**Distance to the site's neighbours and change in volume per atom in a set of point defects in crystals that contain palladium**

The table below lists the distance to the site's neighbours and change in volume per atom of 7 point defects in crystals that contain palladium, all calculated with SCAN in VASP.

| crystal | crystal structure | defect | mean distance to neighbours (Å) | change in volume (%) |
|---|---|---|---|---|
| AuPd | R-3m | Hg-doped, cell of 32 atoms | 2.84 | 0.50 |
| PdPt | P4/mmm | 25% Pb, −0.5% biaxial strain in the (001) plane | 2.79 | 4.78 |
| Pd | fcc | Ag-doped, cell of 27 atoms | 2.76 | 0.52 |
| PdIr5 | P-3m1 | 25% Pt | 2.71 | −0.01 |
| Al2Pd | antifluorite | 25% Pt | 2.53 | −0.11 |
| Fe5Co4Pd | P4/mmm | 12.5% Ru | 2.50 | 2.10 |
| Cs4PdPtC4 | P-3m1 | Ag-doped, cell of 40 atoms | 2.01 | 0.69 |

If we set the change in volume per atom against the distance to the site's neighbours, no clear pattern emerges for these crystals. No crystal in the table exceeds PdPt with 25% Pb in change in volume per atom, which reaches 4.78 % there, and none falls below Al2Pd with 25% Pt, at −0.11 %.